This table reports calculated net spin moment per atom and formation energy for 6 crystals of space group I4/mmm. The calculations used LDA in Quantum ESPRESSO. Mean atomic masses were determined from the formulas and are not computed results.

```
crystal        mean atomic mass (u)  net moment per atom (μB)  formation energy (eV/atom)
Sr4ZrTiMn2O12                  39.6                      0.30                      −3.096
Ba2GaFeO4F2                    50.2                      0.43                      −2.677
Ni2Pt                         104.2                      0.50                      −0.019
Sr3Fe2O6                       42.8                      0.66                      −2.505
Ba3Fe2O6                       56.3                      0.76                      −2.381
Fe2Ni                          56.8                      1.74                       0.007
```

Across the table, formation energy and net spin moment per atom tend to increase together: crystals with a higher formation energy mostly have a larger net spin moment per atom. Ni2Pt and Sr3Fe2O6 run counter to this trend. The formation energy is −0.019 eV/atom for Ni2Pt and −2.505 eV/atom for Sr3Fe2O6, whereas the net spin moment per atom is 0.50 μB and 0.66 μB, so that the net spin moment per atom of Ni2Pt is smaller despite its higher formation energy. The smallest net spin moment per atom in the table is that of Sr4ZrTiMn2O12 (0.30 μB), and the largest net spin moment per atom is that of Fe2Ni (1.74 μB).